### Crystals of two elements: Young's modulus, Debye temperature, Poisson's ratio and longitudinal speed of sound

Each row is one of 6 crystals of two elements. The columns give the Young's modulus, Debye temperature, Poisson's ratio and longitudinal speed of sound. These are calculated values (MACE-MPA-0, MACE).

\begin{tabular}{lrrrr}
\hline
crystal & Young's modulus (GPa) & elastic Debye temperature (K) & Poisson's ratio & longitudinal speed of sound (km/s) \\
\hline
Ti3Ag (Cu3Au type) & 49.62 & 221.67 & 0.43 & 4.693 \\
Cu5Pt (Cmmm) & 142.64 & 312.77 & 0.34 & 4.420 \\
TiZn2 (cubic Laves) & 159.18 & 413.49 & 0.28 & 5.577 \\
Fe3W (Fm-3m) & 206.25 & 369.63 & 0.34 & 5.182 \\
Ta3Cr5 (P4/mmm) & 223.04 & 367.66 & 0.34 & 5.428 \\
HoB2 (P6/mmm) & 351.15 & 596.31 & 0.16 & 6.517 \\
\hline
\end{tabular}

- HoB2 has the highest Young's modulus in the table, with 351.15 GPa. Ti3Ag has the lowest Young's modulus, with 49.62 GPa.
- Crystals with a higher longitudinal speed of sound tend to have a higher Young's modulus as well.
- Not all crystals follow it. Ti3Ag has a higher longitudinal speed of sound than Cu5Pt, 4.693 km/s versus 4.420 km/s. Its Young's modulus, however, is lower: 49.62 GPa versus 142.64 GPa.